For 11 crystals of space group R-3m, the mean nearest-neighbour distance and density were calculated with vdW-DF-cx, using VASP, and the results are collected in the following table. No calculation is needed for the mean atomic mass, which is determined by the formula of each crystal.

```
crystal,mean atomic mass (u),mean nearest-neighbour distance (Å),density (g/cm³)
CdCl2,61,2.6437,4.05
ZrNCl,47,2.3320,4.49
YCuO2,46,1.9311,5.04
Cd2SeS,84,2.7532,6.55
Bi2Te2S,141,3.0106,7.60
Zr2Nb2CN3,53,2.2337,7.66
Bi2Te2Se,150,3.0608,7.82
CuSn,91,2.7407,8.22
Bi2Te2O,138,2.8149,8.53
AgPd,107,2.7973,11.44
CoPtO2,72,1.9191,11.66
```

The mean nearest-neighbour distance ranges from 1.9191 Å for CoPtO2 to 3.0608 Å for Bi2Te2Se. A tendency can be seen in the table: where the mean nearest-neighbour distance is larger, the mean atomic mass is usually higher too. The trend does not hold for ZrNCl and CoPtO2: although ZrNCl has the larger mean nearest-neighbour distance of the two (2.3320 Å against 1.9191 Å), its mean atomic mass of 47 u is lower than the 72 u of CoPtO2.